In the following table, 6 films that contain zinc are compared by their surface energy and mean nearest-neighbour distance, as calculated with SevenNet-l3i5+D3(BJ) in SevenNet 0.13.0.

| crystal | crystal structure | film | surface energy (J/m²) | mean nearest-neighbour distance (Å) |
|---|---|---|---|---|
| MgZnCdO3(100) | P2_1/m | 11.0 Å | 2.0 | 2.0906 |
| Zn2CdO3(010) | Imm2 | 15.0 Å | 1.1 | 1.9949 |
| Zn3CdO4(11-20) | P3m1 | 5.0 Å | 1.0 | 1.9524 |
| Zn4Se3S(11-20) | R3m | 7.9 Å | 0.6 | 2.3694 |
| Zn2SeS(010) | Pmc2_1 | 20.2 Å | 0.6 | 2.3547 |
| ZnCd3Te4(010) | Cm | 6.8 Å | 0.3 | 2.7218 |

At 2.7218 Å, ZnCd3Te4(010) has the largest mean nearest-neighbour distance in the table, and Zn3CdO4(11-20), at 1.9524 Å, has the smallest. As a rule, though with some exceptions, the surface energy is lower for crystals whose mean nearest-neighbour distance is larger. The tendency does not hold for MgZnCdO3(100) and Zn3CdO4(11-20): MgZnCdO3(100) has the larger mean nearest-neighbour distance of the two, 2.0906 Å against 1.9524 Å, but its surface energy, 2.0 J/m², is higher than that of Zn3CdO4(11-20), 1.0 J/m².